**Effective electron mass, band gap and density for a set of crystals of space group R3 that contain oxygen**

The table below lists the effective electron mass, band gap and density of 9 crystals of space group R3 that contain oxygen, as calculated with PBEsol in VASP.

\begin{tabular}{lrrr}
\hline
crystal & electron mass (mₑ) & band gap (eV) & density (g/cm³) \\
\hline
GaFeAs2O6 & 2.231 & 0.450 & 4.84 \\
MgZnSiGeO6 & 0.333 & 3.584 & 5.07 \\
MgZn3Si2Sn2O12 & 0.273 & 2.563 & 5.76 \\
BaSrScSbO6 & 0.606 & 3.656 & 6.04 \\
Mg2TaMoO6 & 1.415 & 0.587 & 6.38 \\
LuAl2InO6 & 0.362 & 2.859 & 7.21 \\
LaAl2BiO6 & 0.353 & 3.132 & 7.63 \\
GaIn2BiO6 & 0.532 & 1.635 & 7.97 \\
LaAlBi2O6 & 0.876 & 2.779 & 7.97 \\
\hline
\end{tabular}

No clear tendency links the density with the band gap in this set of crystals.